## Data for point defects in crystals that contain caesium: maximum gap near the Fermi level and maximum atomic spin moment

Below are 7 point defects in crystals that contain caesium with their maximum gap near the Fermi level and maximum atomic spin moment. All values are calculated, with LAK in VASP. The crystal structures come from an earlier relaxation with PBEsol.

| crystal | crystal structure | defect | max. gap near the Fermi level (eV) | max. spin moment of an atom (μB) |
|---|---|---|---|---|
| CsNiCl3 | P6_3/mmc | 25% Cu | 2.28 | 1.61 |
| Cs2LiInCl6 | Fm-3m | 16.7% O | 3.74 | 0.72 |
| CsAgBr2 | Cmcm | Te-doped, cell of 32 atoms | 2.04 | 0.28 |
| CsAlO2 | I4_1/amd | Hg-doped, −1% biaxial strain in the (001) plane, cell of 32 atoms | 3.42 | 0.14 |
| Cs2Mg2I3Br3 | P-6m2 | Cs vacancy (site 1 of 2), cell of 29 atoms | 4.46 | 0.09 |
| Cs2PtC2 | P-3m1 | Au-doped, cell of 30 atoms | 1.16 | 0.04 |
| CsKCl2 | Cmcm | Cl vacancy (7-fold site), cell of 31 atoms | 4.36 | 0.02 |

No crystal here has a maximum atomic spin moment above that of CsNiCl3 with 25% Cu (1.61 μB) or below that of the Cl vacancy in CsKCl2 (0.02 μB). There is no clear tendency linking the maximum gap near the Fermi level with the maximum atomic spin moment among these crystals. I split the table into the 3 crystals that contain chlorine and the others. The mean maximum atomic spin moment is 0.78 μB for the first group and 0.14 μB for the second.